Calculated density and volume per atom for crystals that contain nitrogen

In this example, VASP and PBE were used to calculate the density and volume per atom for 15 crystals that contain nitrogen, and the results are collected in the table below. The mean atomic mass in the table is not a calculated result. It follows directly from the chemical formula.

| crystal | structure | density (g/cm³) | volume per atom (Å³) | mean atomic mass (u) |
|---|---|---|---|---|
| VWN2 | P-3m1 | 11.478 | 9.50 | 65.70 |
| Ti2CN | Pmmm | 5.117 | 9.88 | 30.44 |
| Ti3NbN4 | Pm-3m | 6.113 | 9.93 | 36.57 |
| Sc3AlN4 | P4/mmm | 4.151 | 10.90 | 27.23 |
| Al6PN5 | Cm | 3.029 | 12.01 | 21.91 |
| Ga3InN4 | Pmc2_1 | 6.191 | 12.74 | 47.50 |
| TaMoN | R3m | 12.545 | 12.84 | 96.97 |
| SrZn2N2 | P-3m1 | 5.897 | 13.88 | 49.28 |
| Ga3In5N8 | P-4 | 6.484 | 14.33 | 55.96 |
| TiHgN2 | P3m1 | 7.810 | 14.70 | 69.12 |
| Ga2PN | Pmc2_1 | 4.819 | 15.89 | 46.11 |
| La4N2O3 | P-6m2 | 6.363 | 18.31 | 70.18 |
| Ga4P3N | R3m | 4.314 | 18.56 | 48.23 |
| Ba2Ru2N3F3 | Fmm2 | 4.888 | 19.56 | 57.58 |
| Ta2PIN2 | Pc | 7.293 | 20.79 | 91.30 |

Next, compare density and mean atomic mass. In this table, a higher density usually goes along with a higher mean atomic mass. Looking closely, Ga3InN4 and Ba2Ru2N3F3 do not fit the pattern. The density is 6.191 g/cm³ for Ga3InN4 and 4.888 g/cm³ for Ba2Ru2N3F3, while the mean atomic mass is 47.50 u for Ga3InN4 and 57.58 u for Ba2Ru2N3F3, so the mean atomic mass of Ga3InN4 is lower. Compare the volumes per atom: 19.56 Å³ for Ba2Ru2N3F3 and 12.74 Å³ for Ga3InN4. This explains why Ba2Ru2N3F3 is the less dense crystal even though its atoms are heavier, because density is mean atomic mass divided by volume per atom. The highest density belongs to TaMoN, at 12.545 g/cm³. At the other end sits Al6PN5, whose density of 3.029 g/cm³ is the lowest in the table.